## Calculated density and volume per atom for crystals of the Cu3Au type

The table summarizes the density and volume per atom computed for 8 crystals of the Cu3Au type, using the mBEEF method as implemented in VASP 6.6.1. The mean atomic mass is not a calculated result but follows directly from the chemical formula.

| crystal | mean atomic mass (u) | density (g/cm³) | volume per atom (Å³) |
|---|---|---|---|
| InCu3 | 76.36 | 9.36 | 13.543 |
| InAu3 | 176.43 | 16.39 | 17.874 |
| BaPb3 | 189.73 | 9.55 | 32.992 |
| SrPb3 | 177.30 | 9.44 | 31.196 |
| InPd3 | 108.52 | 11.39 | 15.814 |
| CaPb3 | 165.42 | 9.29 | 29.554 |
| YPb3 | 177.63 | 10.41 | 28.325 |
| TiAl3 | 32.20 | 3.48 | 15.351 |

In most cases, the mean atomic mass is higher where the volume per atom is larger. An exception is provided by SrPb3 and YPb3: SrPb3 has the larger volume per atom (31.196 Å³ against 28.325 Å³), yet its mean atomic mass is lower (177.30 u against 177.63 u). A mean volume per atom of 30.517 Å³ is found for the 4 crystals that contain lead, and of 15.646 Å³ for the others.